The table collects calculated effective hole mass and minimum direct gap for 12 crystals that contain tellurium. The method was r2SCAN+rVV10, and the program VASP. The geometries were not relaxed with the method used here but beforehand with rev-vdW-DF2.

```
crystal            hole mass (mₑ)  minimum direct gap (eV)
FeTe2C2N2 (C2/m)             2.07                     1.27
WMoTe2Se2 (P-6m2)            0.64                     0.44
Mo2TeSe3 (P3m1)              1.16                     1.10
GeSb2Te2S2 (R3m)             0.24                     0.60
WMoTe4 (Cc)                  1.33                     1.00
MoTeSe (P6_3mc)              1.09                     1.33
Ge2Bi2Te4S (R3m)             0.56                     0.97
Sn4TeSe2S (Pm)               0.25                     0.91
Ge2BiAsTe5 (P3m1)            0.05                     0.36
ScGeBiTe4 (R3m)              0.20                     0.83
W4Te5Se3 (P3m1)              1.52                     0.93
W2Mo2TeSe7 (P3m1)            1.43                     0.91
```

No crystal in the table exceeds MoTeSe in minimum direct gap, which reaches 1.33 eV there, and none falls below Ge2BiAsTe5, at 0.36 eV. By and large, minimum direct gap and effective hole mass rise together in this table, with a larger minimum direct gap usually meaning a larger effective hole mass. The tendency has exceptions. One is MoTeSe, which has a larger minimum direct gap than W4Te5Se3 (1.33 eV against 0.93 eV) but an effective hole mass of 1.09 mₑ, smaller than the 1.52 mₑ of W4Te5Se3. Dividing the table into the 4 crystals that contain germanium and those that do not gives mean minimum direct gap values of 0.69 eV and 0.99 eV respectively.